## Computed density and mean nearest-neighbour distance for crystals that contain carbon

This table gives calculated values, not measured ones: the density and mean nearest-neighbour distance of 10 crystals that contain carbon, obtained with r2SCAN in VASP. We take the mean atomic mass from the formula, not from the calculations.

| crystal | density (g/cm³) | mean atomic mass (u) | mean nearest-neighbour distance (Å) |
|---|---|---|---|
| Zn2C (antifluorite) | 6.88 | 48 | 2.24 |
| Ti4TaC5 (R-3m) | 6.91 | 43 | 2.17 |
| Zr3CN2 (P6_3/mmc) | 6.99 | 52 | 2.30 |
| ZrTi2WC4 (R-3m) | 7.99 | 52 | 2.20 |
| TiNbAl2W2C2 (P3m1) | 8.96 | 73 | 2.29 |
| Mo2C (CdI2 type) | 9.01 | 68 | 2.11 |
| VWBC (Amm2) | 11.42 | 64 | 2.02 |
| TiTaWC (P-6m2) | 12.46 | 106 | 2.32 |
| TiTa4WC6 (C2/m) | 13.09 | 86 | 2.20 |
| Hf2TaC3 (P-3m1) | 13.29 | 96 | 2.27 |

Ranking the crystals by mean atomic mass and by density gives broadly similar orders, with a higher mean atomic mass usually meaning a higher density. TiNbAl2W2C2 departs from this tendency: its mean atomic mass is higher than that of VWBC (73 u against 64 u), yet its density is lower (8.96 g/cm³ against 11.42 g/cm³).

Density equals the mean atomic mass over the volume per atom. For TiNbAl2W2C2 the volume per atom is 13.6 Å³, for VWBC it is 9.4 Å³, and this gap is large enough that TiNbAl2W2C2 ends up less dense despite its heavier atoms. Zn2C marks the lower end of the density values with 6.88 g/cm³, and Hf2TaC3 the upper end with 13.29 g/cm³. The 4 crystals that contain tantalum have a mean density of 11.44 g/cm³, the others a mean of 8.54 g/cm³.